# Computed mean nearest-neighbour distance and minimum direct gap for films that contain sulfur

The following table gives calculated mean nearest-neighbour distance and minimum direct gap for 11 films that contain sulfur. The calculations used r2SCAN+D4 and were carried out in the unnamed plane-wave code.

```
crystal            crystal structure    film  mean nearest-neighbour distance (Å)  minimum direct gap (eV)
Cu2SiS3(110)                  Cmc2_1  10.9 Å                                2.145                      1.8
Ga4CdBi4S(010)                   R3m   6.6 Å                                2.624                      0.7
ZnBe3TeSe2S(010)                  Cm   3.8 Å                                2.139                      2.5
Zn2Cd2SeS3(11-20)                R3m   4.0 Å                                2.345                      2.7
KAuS(100)                       Cmcm   9.4 Å                                2.604                      2.4
In2S3(10-10)                    R-3c   7.6 Å                                2.474                      2.0
Ag2S3(100)                      Fdd2   6.0 Å                                2.218                      1.3
MgCdS2(11-20)                   P3m1   4.0 Å                                2.392                      3.4
AgGaS2(110)                    I-42d   4.1 Å                                2.266                      3.1
CdS(10-10)                  wurtzite  14.3 Å                                2.493                      1.8
CaCu2S2(11-20)                 P-3m1   3.8 Å                                2.324                      1.8
```

Of the crystals listed, MgCdS2(11-20) has the largest minimum direct gap (3.4 eV) and Ga4CdBi4S(010) has the smallest minimum direct gap (0.7 eV). In this table, minimum direct gap and mean nearest-neighbour distance show no clear relation to each other.